## Overview of the calculated formation energies of crystals that contain gallium

The table collects the calculated formation energies of 10 crystals that contain gallium, obtained with PET-MAD-S 1.6 as implemented in UPET. No calculation is required for the mean atomic mass, which is determined by the formula.

| crystal | structure | mean atomic mass (u) | formation energy (eV/atom) |
|---|---|---|---|
| Al2GaB3Sb6 | P3m1 | 73.89 | 0.22 |
| AlGaBi2Sb4 | I-42m | 125.21 | 0.10 |
| GaSbAsP | Pm | 74.34 | −0.03 |
| Ga3SbN4 | Pm | 48.37 | −0.15 |
| Ga2SbBr | R-3m | 85.28 | −0.16 |
| Hf4AlGa | P4/mcc | 135.11 | −0.39 |
| YGa3N4 | Cmmm | 44.26 | −0.56 |
| GaAlP2 | Ima2 | 39.66 | −0.63 |
| MgGa2GeN4 | I-4 | 36.55 | −0.69 |
| ScGaBN3 | P3m1 | 27.92 | −0.80 |

A broad positive relation between formation energy and mean atomic mass is seen: the crystals with a higher formation energy mostly show a higher mean atomic mass. An exception to this tendency is provided by Al2GaB3Sb6 and Hf4AlGa: Al2GaB3Sb6 has the higher formation energy of the two (0.22 eV/atom against −0.39 eV/atom), yet its mean atomic mass (73.89 u) is lower than that of Hf4AlGa (135.11 u). A mean formation energy of 0.00 eV/atom is obtained for the 5 crystals that contain antimony, and one of −0.61 eV/atom for the rest. Values of the formation energy range from −0.80 eV/atom for ScGaBN3 to 0.22 eV/atom for Al2GaB3Sb6.